## Mean nearest-neighbour distance and density of states near the Fermi level for a set of films that contain aluminium

Below are mean nearest-neighbour distance and density of states near the Fermi level for 10 films that contain aluminium. These are calculated values, obtained with r2SCAN+rVV10 in the unnamed code.

\begin{tabular}{lrrrr}
\hline
crystal & crystal structure & film & mean nearest-neighbour distance (Å) & DOS within 0.2 eV of the Fermi level (states/eV per atom) \\
\hline
ScAl2GaP4(110) & P4/mmm & 12.9 Å & 2.49 & 0.293 \\
Al3NiPt(11-20) & P3m1 & 8.3 Å & 2.45 & 0.313 \\
Al5CoCu(100) & – & 9 Å, Cu at the surface & 2.48 & 0.326 \\
Al6Co(100) & – & 9 Å, Al at the surface & 2.45 & 0.401 \\
Al6CoNi3Ru2(010) & Cmmm & 12.5 Å & 2.45 & 0.409 \\
Nb2Al3Cu(10-10) & P6\_3/mmc & 13.3 Å & 2.60 & 0.434 \\
Al4CoIr2(0001) & R-3m & 13.3 Å & 2.48 & 0.504 \\
AlNi(10-10) & R-3m & 3.9 Å & 2.37 & 0.600 \\
Al3Ni2(11-20) & P-3m1 & 4.0 Å & 2.40 & 0.673 \\
ThAl2(11-20) & P6/mmm & 6.6 Å & 2.80 & 0.924 \\
\hline
\end{tabular}

Knowing the density of states near the Fermi level of a crystal here says little about its mean nearest-neighbour distance. ThAl2(11-20) has the highest density of states near the Fermi level in the table, at 0.924 states/eV per atom. ScAl2GaP4(110) has the lowest, at 0.293 states/eV per atom.